# Calculated lattice parameter a, formation energy and density of crystals of space group P-62m that contain lead

We calculated the lattice parameter a, formation energy and density of 7 crystals of space group P-62m that contain lead with r2SCAN in the unnamed code and give the results in the table.

\begin{tabular}{lrrr}
\hline
crystal & a (Å) & formation energy (eV/atom) & density (g/cm³) \\
\hline
Ni6Pb2B & 6.57 & 0.0758 & 10.872 \\
ThFePb & 7.69 & -0.0176 & 11.714 \\
ThCoPb & 7.50 & -0.2371 & 12.576 \\
CaZrAg2Pb2 & 7.30 & -0.2663 & 8.853 \\
ThNiPb & 7.38 & -0.3934 & 12.149 \\
ThIrPb & 7.70 & -0.7430 & 14.835 \\
ThPtPb & 7.65 & -0.8581 & 14.270 \\
\hline
\end{tabular}

The lattice parameter a is largest for ThIrPb (7.70 Å) and smallest for Ni6Pb2B (6.57 Å). As a tendency, the crystals with the larger lattice parameters a are also those with the higher densities, with some exceptions. One case against the tendency: ThFePb has a lattice parameter a of 7.69 Å and ThCoPb one of 7.50 Å, but the density of ThFePb (11.714 g/cm³) is lower than that of ThCoPb (12.576 g/cm³). For ThFePb the lattice parameter a is 7.69 Å and the density 11.714 g/cm³. For ThIrPb the lattice parameter a is about the same, 7.70 Å, but the density is 14.835 g/cm³.